We calculated the mean nearest-neighbour distance and Fermi velocity of 10 crystals with the Heusler structure with vdW-DF-cx in VASP 6.6.1. The table collects the results. The column of mean atomic mass comes from the formula, not from the calculations.

```
crystal  mean nearest-neighbour distance (Å)  mean Fermi velocity (×10⁵ m/s)  mean atomic mass (u)
VCo2Si                                 2.430                           1.782                 49.22
CrCo2Si                                2.415                           1.789                 49.49
Lu2MgTa                                3.071                           1.885                138.80
Co2WSi                                 2.490                           2.031                 82.45
Lu2MgIn                                3.148                           3.622                122.27
Lu2MgGa                                3.053                           3.902                110.99
Lu2MgAl                                3.081                           4.335                100.31
MnCo2Si                                2.413                           5.138                 50.22
AlGaNi2                                2.488                           7.301                 53.52
InNi2Sn                                2.708                           8.132                 87.73
```

- The mean nearest-neighbour distance ranges from 2.413 Å for MnCo2Si to 3.148 Å for Lu2MgIn.
- The crystals with a larger mean nearest-neighbour distance mostly also have a higher mean atomic mass.
- Compared with MnCo2Si, VCo2Si has the larger mean nearest-neighbour distance (2.430 Å against 2.413 Å), yet its mean atomic mass is lower, at 49.22 u against 50.22 u.